Calculated values of volume per atom, density and formation energy are given below for 7 crystals of space group R3m. All were obtained with PBEsol using GPAW.

```
crystal     volume per atom (Å³)  density (g/cm³)  formation energy (eV/atom)
Nb2Cd3Sb3P                  26.0              6.5                      0.1804
V6Bi3Sb                     18.1              9.7                      0.0409
Sn4TeSeS6                   24.6              4.9                     -0.3787
Na2Li2AsBr                  25.4              2.3                     -0.8014
Hf2NiPtSn2                  19.7             11.9                     -0.8321
Cs4SnTeS3                   40.0              4.0                     -0.9569
BiFeO3                      11.9              8.7                     -1.1838
```

Of all entries, the density is highest for Hf2NiPtSn2 (11.9 g/cm³) and lowest for Na2Li2AsBr (2.3 g/cm³). Where the density is higher, the volume per atom is, as a rule, smaller. An exception is formed by Hf2NiPtSn2 and BiFeO3: the density of Hf2NiPtSn2 (11.9 g/cm³) is higher than that of BiFeO3 (8.7 g/cm³), yet its volume per atom (19.7 Å³) is larger than that of BiFeO3 (11.9 Å³). A larger volume per atom is found for Hf2NiPtSn2 than for BiFeO3, yet Hf2NiPtSn2 has the higher density. The reason lies in the mean atomic mass, which is 141 u for Hf2NiPtSn2 and 63 u for BiFeO3. As density equals mean atomic mass over volume per atom, the heavier atoms of Hf2NiPtSn2 decide the comparison.